Crystals of three elements: minimum direct gaps

For 9 crystals of three elements, the table gives the minimum direct gaps as PBE+D3(BJ) calculations in GPAW yield them. We take the geometries from an earlier relaxation with PBEsol. Unlike the other columns, the mean atomic mass needs no calculation, since the formula fixes it.

| crystal | structure | mean atomic mass (u) | minimum direct gap (eV) |
|---|---|---|---|
| Ag2HgI4 | I-4 | 132.0 | 1.2 |
| ZnSnO3 | R3c | 46.4 | 1.3 |
| Zn2HgTe3 | P3m1 | 119.0 | 0.4 |
| Al5GaSb6 | P3m1 | 77.9 | 0.7 |
| MgCdSe2 | P3m1 | 73.7 | 1.4 |
| MgZnO2 | Cm | 30.4 | 1.9 |
| Al5InN6 | P3m1 | 27.8 | 1.5 |
| ZnSnO3 | C2/m | 46.4 | 1.8 |
| Al2SbP | P3m1 | 51.7 | 0.3 |

MgZnO2 has the largest minimum direct gap in the table, 1.9 eV, and Al2SbP the smallest, 0.3 eV. A larger minimum direct gap usually goes with a lower mean atomic mass, although the trend is not strict. Ag2HgI4 and Al2SbP run against this trend: Ag2HgI4 has the larger minimum direct gap (1.2 eV against 0.3 eV), yet its mean atomic mass is higher, 132.0 u against 51.7 u. The 3 crystals that contain oxygen have a mean minimum direct gap of 1.7 eV, the others one of 0.9 eV.